Listed below are the Poisson's ratio, density and elastic constant C12 of 12 crystals of three elements, as calculated in VASP with r2SCAN+rVV10.

| crystal | Poisson's ratio | density (g/cm³) | C12 (GPa) |
|---|---|---|---|
| MgH2O2 (P-3m1) | 0.200 | 2.5 | 52 |
| W3MoSe8 (P-6m2) | 0.211 | 8.5 | 44 |
| Sc2Te2Se (R-3m) | 0.227 | 5.1 | 21 |
| MoAsBr (R3m) | 0.239 | 6.7 | 41 |
| SiGeSn2 (P-4m2) | 0.240 | 5.1 | 22 |
| HfGeN2 (R-3m) | 0.249 | 9.2 | 87 |
| W3MoO8 (P-6m2) | 0.261 | 9.4 | 191 |
| Ga3P2N (P3m1) | 0.263 | 4.6 | 66 |
| NiAs2O6 (P-31m) | 0.269 | 5.8 | 172 |
| TaFeSb (half-Heusler) | 0.281 | 11.6 | 108 |
| SiPbC2 (P-6m2) | 0.335 | 5.9 | 186 |
| Al2AuPd (Heusler) | 0.382 | 9.9 | 153 |

The Poisson's ratio ranges from 0.200 for MgH2O2 to 0.382 for Al2AuPd. In most cases, a higher Poisson's ratio is accompanied by a higher elastic constant C12. SiGeSn2 departs from this tendency: its Poisson's ratio is higher than that of MgH2O2 (0.240 against 0.200), yet its elastic constant C12 is lower (22 GPa against 52 GPa). A further exception is found for TaFeSb and W3MoO8. Although TaFeSb has the higher Poisson's ratio (0.281 against 0.261), its elastic constant C12 of 108 GPa is lower than that of W3MoO8, which is 191 GPa. W3MoO8 and Ga3P2N have nearly the same Poisson's ratio (0.261 and 0.263), yet their elastic constant C12 differs clearly (191 GPa against 66 GPa).